The volume per atom, density and longitudinal speed of sound of 13 crystals of space group P3m1 were computed with PET-OMAD-S in UPET. The table collects the results. The mean atomic mass is not a calculated result. It follows from the formula.

```
crystal     volume per atom (Å³)  density (g/cm³)  mean atomic mass (u)  longitudinal speed of sound (km/s)
HfTiWC3                   10.707           11.534                 74.37                               6.654
NbSiC2                    12.171            4.946                 36.25                               7.609
Sc2AlGaN4                 12.513            4.025                 30.33                               7.708
TaWN                      12.570           16.680                126.27                               5.044
Al3GaIn4N8                13.048            5.743                 45.13                               6.602
ZrSiC2                    13.187            4.512                 35.83                               7.126
AlGaIn4N6                 13.962            6.343                 53.34                               5.941
B3Sb2As                   16.388            5.925                 58.48                               6.084
TaWGe                     16.955           14.280                145.81                               4.130
AlInSbN                   21.392            5.387                 69.39                               4.041
SiGe11                    22.491            5.088                 68.92                               4.960
ZnCd2S3                   22.834            4.683                 64.40                               4.420
Si3Ge3Sn2                 24.290            4.611                 67.45                               4.721
```

Of all entries, Sc2AlGaN4 has the highest longitudinal speed of sound (7.708 km/s). AlInSbN has the lowest (4.041 km/s). The longitudinal speed of sound tends to fall as the volume per atom rises. An exception is Si3Ge3Sn2. Its volume per atom is larger than that of AlInSbN (24.290 Å³ against 21.392 Å³), but its longitudinal speed of sound is higher: 4.721 km/s against 4.041 km/s. Sc2AlGaN4 and HfTiWC3 likewise depart from the trend. Of the two, Sc2AlGaN4 has the larger volume per atom (12.513 Å³ and 10.707 Å³). The longitudinal speed of sound of Sc2AlGaN4 (7.708 km/s) is nonetheless higher than that of HfTiWC3 (6.654 km/s). Whether every crystal here can be made is not shown by calculations of this kind. Some of them exist only on paper.